### Sheets that contain chlorine compared by ionisation energy, band gap and electron affinity

The table lists the ionisation energy, band gap and electron affinity of 10 sheets that contain chlorine, calculated with LDA in SIESTA.

| crystal | form | ionisation energy (eV) | band gap (eV) | electron affinity (eV) |
|---|---|---|---|---|
| ZnSiCl6 | single layer | 7.56 | 3.64 | 3.92 |
| HgCl2 | single layer | 7.57 | 2.88 | 4.69 |
| NiRuCl6 | single layer | 6.25 | 0.42 | 5.83 |
| ZnPbCl6 | single layer | 8.01 | 1.51 | 6.49 |
| Zn3CdCl8 | single layer | 7.93 | 4.61 | 3.32 |
| LiClO4 | single layer | 8.06 | 6.08 | 1.98 |
| AgBiCl2O | single layer | 4.38 | 0.52 | 3.86 |
| CdCl2 | parallel, Cl over Cd | 7.91 | 3.88 | 4.03 |
| PbCl2 | single layer | 7.31 | 2.90 | 4.41 |
| CuCl | single layer | 5.59 | 1.76 | 3.83 |

The largest band gap belongs to LiClO4, the smallest to NiRuCl6. Where the band gap is larger, the ionisation energy is mostly higher as well. ZnSiCl6 runs against this: its band gap is larger than that of ZnPbCl6 (3.64 eV against 1.51 eV), but its ionisation energy is lower (7.56 eV against 8.01 eV).